Screening of tin vacancies by outward shift of the neighbours and maximum shift of a host atom

This table brings together the outward shift of the neighbours and maximum shift of a host atom of 8 tin vacancies. The numbers come from calculations with MACE-MPA-0 in MACE 0.3.16.

| crystal | crystal structure | defect | mean outward shift of neighbours (Å) | max. shift of a host atom (Å) |
|---|---|---|---|---|
| Si5GeSn2 | R3m | Sn vacancy (site 1 of 2), cell of 31 atoms | −0.78 | 2.555 |
| SiGe2Sn | P3m1 | Sn vacancy (site 3 of 3), cell of 35 atoms | −0.50 | 0.582 |
| Ge5Sn | P2/m | Sn vacancy, cell of 23 atoms | −0.40 | 0.463 |
| Si3Ge5Sn2 | C2 | Sn vacancy, cell of 29 atoms | −0.40 | 0.478 |
| FeRu2Sn | Heusler | Sn vacancy, cell of 31 atoms | −0.11 | 0.112 |
| Cu3Sn | P6_3/mmc | Sn vacancy, cell of 23 atoms | −0.09 | 0.126 |
| AuSn | NiAs type | Sn vacancy, cell of 31 atoms | 0.04 | 0.130 |
| GeSn3O8 | Immm | Sn vacancy (site 1 of 2), cell of 23 atoms | 0.06 | 0.104 |

As a rule, though not without exceptions, a crystal with a larger outward shift of the neighbours in this table has a smaller maximum shift of a host atom. Not every crystal fits, though. The Sn vacancy in AuSn has an outward shift of the neighbours of 0.04 Å against −0.11 Å for the Sn vacancy in FeRu2Sn, but its maximum shift of a host atom, at 0.130 Å, is larger than the 0.112 Å of the Sn vacancy in FeRu2Sn. The largest maximum shift of a host atom belongs to the Sn vacancy in Si5GeSn2 and the smallest maximum shift of a host atom to the Sn vacancy in GeSn3O8, with 2.555 Å and 0.104 Å respectively. Averaged over the 3 crystals that contain silicon, the maximum shift of a host atom is 1.205 Å. For the others it is 0.187 Å.